Calculations with rev-vdW-DF2 in VASP give the formation energy and minimum direct gap for each of the 7 crystals that contain lead in the table.

\begin{tabular}{lrr}
\hline
crystal & formation energy (eV/atom) & minimum direct gap (eV) \\
\hline
Pb2SbAsTe5 (P3m1) & -0.1903 & 0.255 \\
Pb4Bi4Te5Se5 (Pm) & -0.3666 & 0.507 \\
ZnPb4Se4S (I4mm) & -0.5119 & 0.726 \\
Pb8SeS7 (Fmm2) & -0.6114 & 1.026 \\
PbO (Cmce) & -1.2216 & 1.815 \\
PbO (Pbcm) & -1.2408 & 2.211 \\
PbTiO3 (P4mm) & -2.5494 & 2.211 \\
\hline
\end{tabular}

- With -0.1903 eV/atom, the formation energy of Pb2SbAsTe5 is the highest in the table. The formation energy of PbTiO3, -2.5494 eV/atom, is the lowest.
- There is a general trend in the table. When the minimum direct gap is larger, the formation energy is in most cases lower.
- The 3 crystals that contain oxygen have a mean formation energy of -1.6706 eV/atom. For the others, the mean is -0.4201 eV/atom.